The table lists 10 point defects in crystals that contain germanium with their substitution energy, change in volume per atom, density of states near the Fermi level and distance to the site's neighbours. Every value comes from my PBE calculations in VASP 6.6.1.

| crystal | crystal structure | defect | substitution energy (eV) | change in volume (%) | DOS within 0.4 eV of the Fermi level (states/eV per atom) | mean distance to neighbours (Å) |
|---|---|---|---|---|---|---|
| Hf3Ge2 | P4/mbm | Zr-doped, cell of 30 atoms | -0.2 | 0.20 | 0.64 | 2.813 |
| WGe2 | I4/mmm | Al-doped, cell of 27 atoms | -0.6 | -0.26 | 0.29 | 2.741 |
| Si3Ge | R-3 | Sb-doped, cell of 32 atoms | 0.5 | 1.65 | 0.19 | 2.656 |
| Si3GeC2 | I-4m2 | Ga-doped, cell of 30 atoms | -0.1 | 1.18 | 0.19 | 2.090 |
| CaBe2Ge2 | P4/nmm | In-doped, cell of 30 atoms | 0.7 | 1.52 | 0.16 | 2.525 |
| Si2GeC | P3m1 | Sb-doped, cell of 36 atoms | 0.6 | 3.59 | 0.16 | 2.514 |
| Si6GeC5 | Cm | N-doped, cell of 24 atoms | 0.1 | -0.50 | 0.12 | 1.992 |
| Si4GeSn3 | P-43m | Bi-doped, cell of 32 atoms | 1.1 | 2.74 | 0.12 | 2.772 |
| BeGeAs2 | R3m | Bi-doped, cell of 28 atoms | 1.2 | 2.92 | 0.12 | 2.765 |
| Si4GeC | Cm | N-doped, cell of 36 atoms | -0.4 | 0.18 | 0.10 | 2.049 |

Of all the crystals here, Bi-doped BeGeAs2 has the highest substitution energy, 1.2 eV, and Al-doped WGe2 the lowest substitution energy, -0.6 eV. I see a general trend: a higher substitution energy usually comes with a larger change in volume per atom. One case that goes against this is N-doped Si6GeC5 and Zr-doped Hf3Ge2: N-doped Si6GeC5 has the higher substitution energy of the two (0.1 eV against -0.2 eV), yet its change in volume per atom of -0.50 % is smaller than the 0.20 % of Zr-doped Hf3Ge2. Bi-doped Si4GeSn3 and Sb-doped Si2GeC likewise do not fit. Although the substitution energy of Bi-doped Si4GeSn3 is higher (1.1 eV versus 0.6 eV), Bi-doped Si4GeSn3 has a change in volume per atom of 2.74 %, which is smaller than the 3.59 % I got for Sb-doped Si2GeC.

The defect energies assume neutral defects and atoms exchanged with the pure elements.